The table that follows reports the mean nearest-neighbour distance, ionisation energy, layer spacing and electron affinity of 9 sheets that contain molybdenum, each calculated with r2SCAN+D3(BJ) in VASP.

| crystal | form | mean nearest-neighbour distance (Å) | ionisation energy (eV) | layer spacing (Å) | electron affinity (eV) |
|---|---|---|---|---|---|
| Mo2TeSe2S | 2 layers | 2.49 | 5.47 | 7.04 | 4.13 |
| MoTe4Br | 2 layers | 2.76 | 5.13 | 6.66 | 3.97 |
| Mo2TeS3 | 2 layers | 2.45 | 5.28 | 6.56 | 4.05 |
| MoSe2 | 5 layers | 2.53 | 5.18 | 6.53 | 4.11 |
| WMoSe2S2 | 3 layers | 2.44 | 5.27 | 6.42 | 4.12 |
| Mo2Se3S | 2 layers | 2.46 | 5.09 | 6.40 | 3.93 |
| MoSeS | 4 layers | 2.44 | 5.30 | 6.37 | 4.17 |
| WMoS4 | 2 layers | 2.40 | 5.57 | 6.21 | 4.19 |
| MoS2 | 2 layers | 2.40 | 5.64 | 6.17 | 4.33 |

As a rule, though not without exceptions, a larger mean nearest-neighbour distance goes along with a larger layer spacing in this set. Compare MoTe4Br with Mo2TeSe2S. The mean nearest-neighbour distance is larger for MoTe4Br (2.76 Å against 2.49 Å), but the layer spacing of MoTe4Br is smaller (6.66 Å against 7.04 Å).

For the 3 crystals that contain tellurium, the mean layer spacing comes to 6.75 Å, against 6.35 Å for all others. The largest layer spacing in the table belongs to Mo2TeSe2S (7.04 Å), and the smallest belongs to MoS2 (6.17 Å).